This table contains 13 crystals of space group P3m1. Their band gap and formation energy were not taken from experiment but calculated with PBE+rVV10L in VASP 6.6.1.

| crystal | band gap (eV) | formation energy (eV/atom) |
|---|---|---|
| WMoTe2Se2 | 0.73 | -0.3612 |
| PtSnSe4 | 0.00 | -0.3616 |
| Mo2TeSe3 | 0.73 | -0.5542 |
| Pb2TeSe | 0.97 | -0.3092 |
| SiC | 1.71 | -0.2756 |
| TiWTe2Se2 | 0.00 | -0.5275 |
| Si5Ge | 0.50 | 0.0146 |
| PtSnTe4 | 0.00 | -0.2528 |
| Mo2Te3Se | 0.61 | -0.3480 |
| Bi2SbSe3 | 0.00 | -0.2982 |
| PtSnS4 | 0.85 | -0.4439 |
| Ga3InSe4 | 0.58 | -0.5255 |
| ReWTe2Se2 | 0.00 | -0.0918 |

In this table, the formation energy does not follow the band gap in any clear way.